The table lists volumes per atom for 14 crystals that contain carbon, calculated with revPBE+D3(BJ) in CP2K 2026.2. The mean atomic mass in the table comes from the formula of each crystal rather than from the calculations.

```
crystal      structure  volume per atom (Å³)  mean atomic mass (u)
GeC        zinc blende                 11.84                 42.32
KCdCO3F          P-6m2                 14.54                 32.93
SiGe2C           P-4m2                 16.18                 46.34
In2CS              R3m                 20.75                 68.43
GePb4C3          P-4m2                 21.97                117.18
Ba2Ag2CS         P-6m2                 23.47                 89.08
CO2              I-42d                  7.77                 14.67
GeSn3C2           P3m1                 19.78                 75.46
Sr2CN2Cl2         C2/m                 21.40                 40.88
In6TeC3S2           Cm                 22.03                 76.39
RbBC7             Amm2                 14.02                 20.04
Sn2CO2           I-4m2                 14.59                 56.29
Pb2CO2           I-4m2                 16.69                 91.68
Ba2Ag2SeC        P-6m2                 24.70                 96.90
```

The largest volume per atom in the table belongs to Ba2Ag2SeC (24.70 Å³), the smallest to CO2 (7.77 Å³). There is a general tendency for a larger volume per atom to go with a higher mean atomic mass.

A departure from this pattern is seen for Sr2CN2Cl2 and Sn2CO2. Their volumes per atom are 21.40 Å³ and 14.59 Å³, so Sr2CN2Cl2 has the larger volume per atom, but the mean atomic masses are 40.88 u and 56.29 u, so the mean atomic mass of Sr2CN2Cl2 is lower. Among the 4 crystals that contain oxygen, the volume per atom averages 13.40 Å³. For the remaining crystals, the average is 19.61 Å³.